# Computed minimum direct gap and effective electron mass for a set of crystals that contain carbon

The following table gives calculated values for the minimum direct gap and effective electron mass of 7 crystals that contain carbon. The calculations were carried out in VASP with r2SCAN. All structures had been relaxed beforehand, using HSE06+D3. The mean atomic mass is included for comparison. It is fixed by the formula and is not a computed result. A word of caution is in order. Calculations like these do not reveal whether all of these crystals can be made, and some are known only on paper.

```
crystal	mean atomic mass (u)	minimum direct gap (eV)	electron mass (mₑ)
H4SeCN2 (Pmc2_1)	15	3.28	1.895
H4CSN2 (P-42_1m)	10	4.35	1.760
H3C4S3N (P2_1/c)	15	0.98	1.032
H4CN2O (P-42_1m)	8	5.66	0.772
CO2 (Pnma)	15	7.32	0.741
CO2 (Pbcn)	15	7.24	0.716
SiH9C3Cl (P2_1/m)	8	6.42	0.542
```

Of the crystals in the table, H4SeCN2 has the largest effective electron mass, 1.895 mₑ, and SiH9C3Cl has the smallest, 0.542 mₑ. When we compare minimum direct gap and effective electron mass, we find that they tend to move in opposite directions: a larger minimum direct gap mostly goes with a smaller effective electron mass.

The tendency does not hold for every pair. Compare CO2 (Pnma) and SiH9C3Cl: CO2 (Pnma) has the larger minimum direct gap (7.32 eV against 6.42 eV), while its effective electron mass is larger (0.741 mₑ against 0.542 mₑ). The 4 crystals that contain nitrogen have a mean effective electron mass of 1.365 mₑ, while the others have a mean of 0.666 mₑ.